Computed outward shift of the neighbours and defect formation energy of point defects in crystals that contain mercury

For 8 point defects in crystals that contain mercury we calculated the outward shift of the neighbours and defect formation energy with LDA in VASP, and the results are gathered in the table below.

```json
[
  {"crystal": "Zn3CdHg2Te6", "crystal structure": "P3m1", "defect": "Cd-on-Hg antisite (site 2 of 2), cell of 36 atoms", "mean outward shift of neighbours (Å)": 0.0, "defect formation energy (eV)": -0.4},
  {"crystal": "MgZnCdHgTe4", "crystal structure": "I-4", "defect": "Zn-on-Mg antisite, cell of 32 atoms", "mean outward shift of neighbours (Å)": -0.1, "defect formation energy (eV)": 0.9},
  {"crystal": "CdHgSeS", "crystal structure": "R3m", "defect": "Se vacancy, cell of 27 atoms", "mean outward shift of neighbours (Å)": -0.4, "defect formation energy (eV)": 1.5},
  {"crystal": "Cd5HgTe6", "crystal structure": "P3m1", "defect": "Te-on-Cd antisite (site 5 of 5), cell of 36 atoms", "mean outward shift of neighbours (Å)": 0.2, "defect formation energy (eV)": 2.2},
  {"crystal": "CdHgTeSe", "crystal structure": "P3m1", "defect": "Hg-on-Cd antisite, cell of 36 atoms", "mean outward shift of neighbours (Å)": 0.0, "defect formation energy (eV)": 0.5},
  {"crystal": "Hg2SeS", "crystal structure": "P-4m2", "defect": "Hg-on-Se antisite, cell of 32 atoms", "mean outward shift of neighbours (Å)": 0.0, "defect formation energy (eV)": 1.6},
  {"crystal": "MgHgSe2", "crystal structure": "Cm", "defect": "Hg vacancy, +2% biaxial strain in the (10-10) plane, cell of 35 atoms", "mean outward shift of neighbours (Å)": -0.2, "defect formation energy (eV)": 2.5},
  {"crystal": "CeHgO3", "crystal structure": "R32", "defect": "Hg vacancy, cell of 29 atoms", "mean outward shift of neighbours (Å)": 0.2, "defect formation energy (eV)": 3.1}
]
```

Averaged over the 4 crystals that contain selenium, the outward shift of the neighbours is -0.2 Å, compared with 0.1 Å for the rest. Knowing the outward shift of the neighbours of a crystal here does not tell you much about its defect formation energy, since the two are not related in any obvious way.

All defects here are neutral, and the energies are given for atoms exchanged with the pure elements.